The table lists the gap between filled and empty levels and distance to the site's neighbours of 8 bromine-doped crystals that contain chlorine, calculated with r2SCAN in VASP.

| crystal | crystal structure | defect | gap between filled and empty levels (eV) | mean distance to neighbours (Å) |
|---|---|---|---|---|
| MnH4Cl2O2 | C2/m | Br-doped, cell of 36 atoms | 3.033 | 2.2706 |
| MgZn3Cl8 | P1 | Br-doped, cell of 24 atoms | 4.733 | 2.4077 |
| CuCl | zinc blende | Br-doped, cell of 32 atoms | 0.957 | 2.4451 |
| CdCl2 | – | Br-doped, sheet, cell of 36 atoms | 4.554 | 2.7723 |
| Cs2NaLaCl6 | Fm-3m | Br-doped, cell of 30 atoms | 5.224 | 2.8829 |
| CaCl2 | fluorite | Br-doped, cell of 48 atoms | 5.302 | 2.9949 |
| SrCl2 | fluorite | Br-doped, cell of 24 atoms | 5.801 | 3.0920 |
| SrClF | P4/nmm | Br-doped, cell of 24 atoms | 6.331 | 3.3222 |

Br-doped SrClF has the largest gap between filled and empty levels in the table (6.331 eV), and Br-doped CuCl has the smallest gap between filled and empty levels (0.957 eV). The data show a general trend of distance to the site's neighbours rising with gap between filled and empty levels. For Br-doped MnH4Cl2O2 and Br-doped CuCl the trend does not hold: Br-doped MnH4Cl2O2 has the larger gap between filled and empty levels (3.033 eV, 0.957 eV for Br-doped CuCl), and its distance to the site's neighbours of 2.2706 Å is smaller than the 2.4451 Å of Br-doped CuCl.